Calculations with PET-OMat-S in UPET have now been completed for 9 crystals that contain germanium, and the table presents the resulting formation energy and density.

| crystal | formation energy (eV/atom) | density (g/cm³) |
|---|---|---|
| Hf2Si2Ge3C (Fmm2) | 0.179 | 7.1 |
| Si4GeSn (P-1) | 0.062 | 3.6 |
| GeSn (Pmma) | 0.062 | 5.3 |
| Si6Ge7Sn (R3) | 0.038 | 4.1 |
| Mo6SiGe (Pm-3) | -0.244 | 9.4 |
| Pd2SiGe (P2_1) | -0.374 | 8.4 |
| PtGe (Pnma) | -0.463 | 13.2 |
| Pt8SiGe3 (I4/mmm) | -0.474 | 14.9 |
| SrIrGe3 (I4mm) | -0.534 | 7.9 |

Where the formation energy is higher, the density is usually lower. The comparison of Hf2Si2Ge3C with Si6Ge7Sn runs against this tendency. Although the formation energy of Hf2Si2Ge3C is higher, at 0.179 eV/atom compared with 0.038 eV/atom, its density of 7.1 g/cm³ is higher than the 4.1 g/cm³ of Si6Ge7Sn. The density ranges from 3.6 g/cm³ for Si4GeSn to 14.9 g/cm³ for Pt8SiGe3.